The table lists the calculated outward shift of the neighbours and defect formation energy of 9 point defects in crystals that contain indium, obtained at the PBE level with the unnamed code.

```
crystal      crystal structure                                                                        defect  mean outward shift of neighbours (Å)  defect formation energy (eV)
AlGaIn2N4                   Pm                                           Al-on-Ga antisite, cell of 32 atoms                                 -0.06                         -1.83
ScAlIn2O4                P-3m1                                           Al-on-Sc antisite, cell of 32 atoms                                 -0.12                          1.32
GaInS3                     R3c                                                  Ga vacancy, cell of 29 atoms                                  0.05                          4.49
GaInP2                  Pmn2_1  P-on-In antisite, −2.25% biaxial strain in the (001) plane, cell of 32 atoms                                 -0.11                          2.01
Al2Ga4InSb7                 Cm                                    Ga vacancy (site 4 of 4), cell of 27 atoms                                 -0.32                          2.17
In4Se3S3                   R32                                            S-on-Se antisite, cell of 30 atoms                                 -0.09                         -0.13
In2SbAs                  P-4m2                            As-on-In antisite (next to 4 As), cell of 32 atoms                                 -0.05                          1.51
ZnIn2Se4                   I-4           Zn vacancy, −1% biaxial strain in the (001) plane, cell of 34 atoms                                 -0.15                          3.28
Sc3InN4                   C2/m                                    N vacancy (next to 6 Sc), cell of 31 atoms                                  0.09                          3.64
```

The highest defect formation energy belonged to the Ga vacancy in GaInS3 (4.49 eV), the lowest to the Al-on-Ga antisite in AlGaIn2N4 (-1.83 eV). The defect formation energies did not follow the outward shifts of the neighbours in any evident way. The mean defect formation energy was 0.55 eV for the 3 crystals that contain aluminium and 2.47 eV for the remainder. All defects were treated as neutral. Their energies assumed that atoms were exchanged with the pure elements.